## Point defects in crystals that contain fluorine: distance to the site's neighbours, change in volume per atom and maximum gap near the Fermi level

Listed below are 9 point defects in crystals that contain fluorine with their distance to the site's neighbours, change in volume per atom and maximum gap near the Fermi level. The values were calculated in GPAW 26.7.0 at the PBEsol level.

| crystal | crystal structure | defect | mean distance to neighbours (Å) | change in volume (%) | max. gap near the Fermi level (eV) |
|---|---|---|---|---|---|
| PbF2 | R-3m | 12.5% Bi, −3% biaxial strain in the (111) plane | 2.42 | 0.32 | 3.998 |
| BaF2 | fluorite | La-doped, cell of 24 atoms | 2.43 | -1.61 | 6.245 |
| BaIF | P4/nmm | 25% S | 3.87 | -2.01 | 3.246 |
| NaHF2 | R-3m | Mg-doped, cell of 32 atoms | 2.03 | 0.65 | 6.547 |
| BeF2 | P3_121 | 16.7% Li | 1.87 | 12.83 | 7.383 |
| Cs2PdF6 | Fm-3m | Pt-doped, cell of 36 atoms | 1.94 | 0.18 | 1.615 |
| GaF3 | R-3c | 4.17% S | 2.27 | 4.65 | 1.310 |
| AlF3 | R-3c | Si-doped, cell of 32 atoms | 1.89 | 0.76 | 5.651 |
| ScHF2 | P4/mmm | 12.5% O | 1.92 | -0.71 | 2.804 |

In most cases, a larger distance to the site's neighbours went with a smaller change in volume per atom. One counterexample was GaF3 with 4.17% S, whose distance to the site's neighbours of 2.27 Å was larger than that of ScHF2 with 12.5% O, at 1.92 Å. Its change in volume per atom, 4.65 %, was nevertheless larger than the -0.71 % found for ScHF2 with 12.5% O.